I ran optB88-vdW calculations in SIESTA 5.4.2 for 8 crystals of space group P4/nmm that contain oxygen, and the table gives their density, band gap and lattice parameter a. I did not calculate the mean atomic mass. It comes directly from the chemical formula.

\begin{tabular}{lrrrr}
\hline
crystal & density (g/cm³) & mean atomic mass (u) & band gap (eV) & a (Å) \\
\hline
SnO & 5.845 & 67 & 0.5 & 3.9169 \\
GeO & 4.843 & 44 & 1.2 & 3.6719 \\
BiIO & 7.625 & 117 & 1.3 & 4.0673 \\
PbO & 8.635 & 112 & 1.4 & 4.1165 \\
LaIO & 5.853 & 94 & 3.2 & 4.1697 \\
SrO & 5.133 & 52 & 3.2 & 4.4426 \\
YIO & 5.355 & 77 & 3.3 & 3.9388 \\
BaO & 6.193 & 77 & 3.4 & 4.7008 \\
\hline
\end{tabular}

- Where the band gap is larger, the lattice parameter a is mostly larger too.
- An exception to this is YIO. Its band gap (3.3 eV) is larger than that of PbO (1.4 eV), yet its lattice parameter a (3.9388 Å) is smaller than the 4.1165 Å of PbO.
- Along GeO 3.6719 Å, SnO 3.9169 Å, PbO 4.1165 Å, where one element moves down its group, the lattice parameter a rises step by step.
- At the top of the lattice parameter a range is BaO with 4.7008 Å, and at the bottom is GeO with 3.6719 Å.